All values in the table come from PET-OMat-S calculations in UPET, and they cover the lattice thermal conductivity at 300 K and elastic constant C12 of 6 crystals of space group P3m1.

\begin{tabular}{lrr}
\hline
crystal & lattice thermal conductivity at 300 K (W/(m K)) & C12 (GPa) \\
\hline
Zn2Cd2Te3Se & 1.67 & 30 \\
BeCd5Te4Se2 & 2.41 & 30 \\
MgCd5Te4Se2 & 3.18 & 30 \\
Mg2ZnCdS4 & 8.02 & 44 \\
MgZn2SeS2 & 12.12 & 41 \\
GaAlP2 & 47.48 & 54 \\
\hline
\end{tabular}

On average, the elastic constant C12 is 30 GPa for the 3 crystals that contain tellurium and 46 GPa for the others. Broadly speaking, a crystal with a higher lattice thermal conductivity at 300 K also has a higher elastic constant C12, but the pattern is not strict. Against this, MgZn2SeS2 has a higher lattice thermal conductivity at 300 K than Mg2ZnCdS4 (12.12 W/(m K) against 8.02 W/(m K)), while its elastic constant C12 is lower: 41 GPa against 44 GPa.